### Calculated defect formation energy, outward shift of the neighbours and maximum shift of a host atom of point defects in crystals that contain nitrogen

The defect formation energy, outward shift of the neighbours and maximum shift of a host atom of 9 point defects in crystals that contain nitrogen follow, all computed in UPET 0.3.1 with PET-MAD-S 1.6.

```
crystal     crystal structure                                               defect  defect formation energy (eV)  mean outward shift of neighbours (Å)  max. shift of a host atom (Å)
Al2In2PN3                  Cm                   Al-on-P antisite, cell of 32 atoms                         4.897                                 0.101                           0.23
MgGeN2                   R-3m                          N vacancy, cell of 27 atoms                         3.541                                -0.022                           0.08
ZrHf3N4                P4/mmm  N vacancy (next to 5 Hf and 1 Zr), cell of 31 atoms                         3.249                                 0.000                           0.04
ZrHfTi2N4                R-3m  N vacancy (next to 3 Hf and 3 Ti), cell of 31 atoms                         3.082                                 0.029                           0.06
ZrTiN2                   R-3m                         Ti vacancy, cell of 27 atoms                         3.056                                 0.117                           0.12
Zr2Hf2CN3                R-3m                          C vacancy, cell of 31 atoms                         1.925                                 0.062                           0.06
AlGaPN                   Pmm2                  Ga-on-Al antisite, cell of 32 atoms                         1.083                                 0.042                           0.04
HfNbN2                   Pmma                  Nb-on-Hf antisite, cell of 32 atoms                         1.053                                -0.016                           0.02
Zr3HfNb2N6              P-6m2                  Zr-on-Hf antisite, cell of 48 atoms                        -0.072                                 0.024                           0.02
```

Splitting the table gives a mean maximum shift of a host atom of 0.04 Å for the 5 crystals that contain hafnium and 0.12 Å for the rest. As a rule, where the maximum shift of a host atom is larger, the defect formation energy is higher too. Compare the Ti vacancy in ZrTiN2 with the N vacancy in ZrHf3N4: the maximum shift of a host atom of the Ti vacancy in ZrTiN2 is larger at 0.12 Å (against 0.04 Å), but its defect formation energy of 3.056 eV is lower than the 3.249 eV of the N vacancy in ZrHf3N4.

These are neutral defects. Their energies count atoms as exchanged with the pure elements.